Titanium interstitials: density of states near the Fermi level and defect formation energy

For 10 titanium interstitials, the density of states near the Fermi level and defect formation energy were calculated with r2SCAN, using VASP. The results are collected in the table that follows.

```json
[
  {"crystal": "HfTi4N4", "crystal structure": "I4/m", "defect": "Ti interstitial, cell of 37 atoms", "DOS within 0.4 eV of the Fermi level (states/eV per atom)": 0.5, "defect formation energy (eV)": 7.0},
  {"crystal": "TiSi", "crystal structure": "Pnma", "defect": "Ti interstitial, cell of 33 atoms", "DOS within 0.4 eV of the Fermi level (states/eV per atom)": 0.5, "defect formation energy (eV)": 5.6},
  {"crystal": "Ti4As3", "crystal structure": "I-43d", "defect": "Ti interstitial, cell of 29 atoms", "DOS within 0.4 eV of the Fermi level (states/eV per atom)": 0.7, "defect formation energy (eV)": 5.0},
  {"crystal": "Ti5Si3", "crystal structure": "P6_3/mcm", "defect": "Ti interstitial, cell of 33 atoms", "DOS within 0.4 eV of the Fermi level (states/eV per atom)": 0.7, "defect formation energy (eV)": 4.2},
  {"crystal": "Ti3Mo3P4C2", "crystal structure": "P-3m1", "defect": "Ti interstitial, cell of 49 atoms", "DOS within 0.4 eV of the Fermi level (states/eV per atom)": 0.4, "defect formation energy (eV)": 3.4},
  {"crystal": "Ti", "crystal structure": "fcc", "defect": "Ti interstitial, cell of 28 atoms", "DOS within 0.4 eV of the Fermi level (states/eV per atom)": 1.4, "defect formation energy (eV)": 3.3},
  {"crystal": "TiSb2", "crystal structure": "I4/mcm", "defect": "Ti interstitial, cell of 25 atoms", "DOS within 0.4 eV of the Fermi level (states/eV per atom)": 0.5, "defect formation energy (eV)": 2.9},
  {"crystal": "TiWC2", "crystal structure": "P-6m2", "defect": "Ti interstitial, cell of 33 atoms", "DOS within 0.4 eV of the Fermi level (states/eV per atom)": 0.4, "defect formation energy (eV)": 2.9},
  {"crystal": "TiTaPb2O6", "crystal structure": "P4/mmm", "defect": "Ti interstitial, cell of 31 atoms", "DOS within 0.4 eV of the Fermi level (states/eV per atom)": 0.3, "defect formation energy (eV)": 2.7},
  {"crystal": "Ti5Se4", "crystal structure": "I4/m", "defect": "Ti interstitial, cell of 28 atoms", "DOS within 0.4 eV of the Fermi level (states/eV per atom)": 0.7, "defect formation energy (eV)": 0.8}
]
```

The spread in defect formation energy is bounded by the Ti interstitial in Ti5Se4, at 0.8 eV, and the Ti interstitial in HfTi4N4, at 7.0 eV. The defect formation energy does not appear to follow the density of states near the Fermi level in any recognisable way here. All defects are taken to be neutral. Their energies are given for atoms exchanged with the pure elements.